For 19 crystals that contain caesium, density, volume per atom and formation energy were calculated with PET-OMAD-S in UPET 0.3.1. The table sums up what came out. The average atomic mass needs no calculation of this kind, since the formula fixes it.

```
crystal                density (g/cm³)  volume per atom (Å³)  formation energy (eV/atom)  mean atomic mass (u)
Cs4SnS4 (P-43m)                    3.9                36.765                     -1.0266                 86.51
Cs4GeSnCl12 (R-3m)                 3.5                30.165                     -1.5395                 63.80
CsBi2 (cubic Laves)                8.2                37.059                     -0.3545                183.62
Cs3YBr6 (Fm-3m)                    3.6                44.947                     -1.9509                 96.71
Cs2PtGe2 (P-3m1)                   4.6                43.826                     -0.0383                121.23
CsBaI2Cl (Pmmm)                    3.8                48.578                     -1.9371                111.90
Cs3Sr2PbCl9 (P-3m1)                3.4                35.499                     -2.0612                 73.35
Cs2SnPbBr3Cl3 (Cmmm)               4.2                36.824                     -1.4361                 93.78
Cs2Te (Pnma)                       4.3                50.098                     -1.0300                131.14
Cs6Y2ScAs3Se3 (P-62m)              3.9                42.529                     -0.6647                 98.79
CsRbHf2Cu2N4 (I-42m)               6.8                18.459                     -0.6795                 75.85
CsAg2SbTe4 (I-42m)                 5.7                35.632                     -0.1498                122.60
Cs2AgBiCl6 (Fm-3m)                 4.3                30.422                     -1.3855                 79.54
CsKPb2I6 (P4/mmm)                  4.6                48.475                     -1.0654                134.78
CsRbCu2S4 (Amm2)                   3.0                32.434                     -0.5725                 59.21
Cs2GaCuCl6 (P-3m1)                 3.8                26.477                     -1.3947                 61.18
CsRbLi4Cl6 (C2/m)                  2.8                23.085                     -1.9081                 38.24
Cs2CuBiBr6 (P4/mmm)                5.0                33.716                     -1.1422                101.78
CsRbSnI5Br (Imm2)                  4.7                41.150                     -1.0971                116.83
```

In most cases a higher mean atomic mass goes along with a larger volume per atom. CsBi2 and CsBaI2Cl are a case where it does not hold. CsBi2 has 183.62 u for mean atomic mass and CsBaI2Cl has 111.90 u, yet the volume per atom of CsBi2 is smaller, at 37.059 Å³ against 48.578 Å³. Taking the 4 crystals that contain copper as one group, their mean volume per atom is 27.771 Å³, while the rest of the table averages 39.004 Å³.